## Maximum atomic spin moment and density of states near the Fermi level calculated for films that contain titanium

The values in the table were obtained from r2SCAN calculations in VASP 6.6.1 and cover the maximum atomic spin moment and density of states near the Fermi level of 11 films that contain titanium. Structural relaxation had been carried out earlier with PBE, and the relaxed structures were used as given.

```
crystal          crystal structure                     film  max. spin moment of an atom (μB)  DOS within 0.2 eV of the Fermi level (states/eV per atom)
Ti2CrN3(10-10)               P-3m1                   10.4 Å                              2.56                                                       0.39
ZrTiCrN3(010)                 Imm2                    8.8 Å                              3.21                                                       0.28
TiCrN2(110)                 P4/mmm                    8.4 Å                              2.98                                                       0.29
TiIn(11-20)                WC type                    9.3 Å                              1.16                                                       0.65
ZrTiCoSi2(100)               I-4m2                    3.8 Å                              0.49                                                       0.47
TiWO4(100)                    Imm2                    8.0 Å                              1.23                                                       0.18
CaTiBePb2(100)              P4/nmm                    6.7 Å                              0.82                                                       0.40
TiV3Co3Si2(110)                  –  12 Å, Ti at the surface                              1.14                                                       0.35
TiVO4(010)                    Cmmm                   13.2 Å                              1.15                                                       0.30
Ti5Se2S3(11-20)                  –   8 Å, Se at the surface                              1.18                                                       0.34
YTiSi(100)                  P4/nmm                    6.1 Å                              0.94                                                       0.72
```

A higher density of states near the Fermi level tended to go with a smaller maximum atomic spin moment in this set. Comparing Ti2CrN3(10-10) with TiVO4(010) went against the tendency: the density of states near the Fermi level of Ti2CrN3(10-10) was higher (0.39 states/eV per atom against 0.30 states/eV per atom), yet its maximum atomic spin moment was larger (2.56 μB against 1.15 μB).

Averaged over the 3 crystals that contain chromium, the maximum atomic spin moment was 2.92 μB. For the other crystals, the mean was 1.01 μB. The maximum atomic spin moment ranged from 0.49 μB for ZrTiCoSi2(100) to 3.21 μB for ZrTiCrN3(010), so these two crystals had the smallest and the largest maximum atomic spin moment in the set.